Table of mean nearest-neighbour distance and density of states near the Fermi level for crystals that contain cadmium

For this exercise we computed the mean nearest-neighbour distance and density of states near the Fermi level of 6 crystals that contain cadmium with PBE+D4, using CP2K 2026.2, and collected the results in the following table.

```
crystal            mean nearest-neighbour distance (Å)  DOS within 0.2 eV of the Fermi level (states/eV per atom)
In2Cd (I4/mmm)                                   3.195                                                      0.426
CdTe (rock salt)                                 3.029                                                      0.430
CdHg2 (I4/mmm)                                   2.981                                                      0.306
InCdTeSe (P4/mmm)                                2.950                                                      0.227
CdAu (CsCl type)                                 2.892                                                      0.248
CdAg2 (I4/mmm)                                   2.855                                                      0.271
```

Crystals with a larger mean nearest-neighbour distance tend to have a higher density of states near the Fermi level as well. Not every pair follows the trend. Compare InCdTeSe and CdAg2: the mean nearest-neighbour distance is 2.950 Å for InCdTeSe and 2.855 Å for CdAg2, while the density of states near the Fermi level is 0.227 states/eV per atom and 0.271 states/eV per atom, so here the density of states near the Fermi level is lower for the crystal whose mean nearest-neighbour distance is larger. Of all the crystals here, CdTe has the highest density of states near the Fermi level (0.430 states/eV per atom), while InCdTeSe has the lowest (0.227 states/eV per atom).